The following 19 crystals of space group Cm were calculated with LDA in VASP. The table gives their band gap, density and volume per atom.

```
crystal      band gap (eV)  density (g/cm³)  volume per atom (Å³)
Si6GeC               0.000             3.03                 17.35
W3Si5Ge              0.000            10.45                 13.49
Al3Ga3P4N2           0.000             3.69                 16.56
Si7Ge8C              0.000             4.22                 19.43
Al5GaSb3P3           0.000             3.80                 24.16
ZnCd3O4              0.000             6.67                 14.53
GaInSb2              0.000             5.79                 30.67
AlIn4Sb2P3           0.000             5.02                 27.21
Si2Ge2SnPb           0.000             5.64                 25.89
Al4Ni8Bi3Sb          0.000             9.38                 14.68
GaInTe3              0.177             6.36                 29.61
GaAl3As4             1.016             4.17                 22.39
Ga3InN4              1.164             6.55                 12.03
Y3AlGaIn3N8          1.188             7.06                 12.06
TiZnWO6              2.591             6.40                 11.32
Mg2Ti3SnO10          2.894             4.26                 11.46
NaLaZr2O6            3.292             5.38                 13.59
AlGaO3               3.420             4.93                  9.75
AlB5N6               4.406             3.53                  6.47
```

The density ranges from 3.03 g/cm³ for Si6GeC to 10.45 g/cm³ for W3Si5Ge. No consistent trend links the volume per atom to the density across these crystals. Dividing the mean atomic mass (in u) by the volume per atom (in Å³) gives the density, and a factor of 1.6605 converts it to g/cm³. With LDA, densities usually come out slightly too high, because the calculated volumes are slightly smaller than measured.